Mean nearest-neighbour distance, density and maximum atomic spin moment of crystals of space group I4/mmm

The table lists the mean nearest-neighbour distance, density and maximum atomic spin moment of 9 crystals of space group I4/mmm, calculated with PBEsol in GPAW 26.7.0.

\begin{tabular}{lrrr}
\hline
crystal & mean nearest-neighbour distance (Å) & density (g/cm³) & max. spin moment of an atom (μB) \\
\hline
Mn3Sn & 2.66 & 8.6 & 2.961 \\
Fe2PdPt & 2.65 & 12.8 & 2.855 \\
Ba2NiI2Cl4 & 2.58 & 3.9 & 1.386 \\
CaMn2Ge2 & 2.54 & 5.8 & 2.112 \\
AlFe2Mo & 2.52 & 7.9 & 1.024 \\
KCo2Se2 & 2.52 & 5.5 & 0.793 \\
Fe & 2.41 & 9.0 & 1.258 \\
La2FeO4 & 2.13 & 7.2 & 2.563 \\
Y2NiO4 & 2.07 & 6.0 & 0.566 \\
\hline
\end{tabular}

In general, the mean nearest-neighbour distance is larger where the maximum atomic spin moment is larger. La2FeO4 has a larger maximum atomic spin moment than AlFe2Mo, 2.563 μB against 1.024 μB. Its mean nearest-neighbour distance is nevertheless smaller, 2.13 Å against 2.52 Å.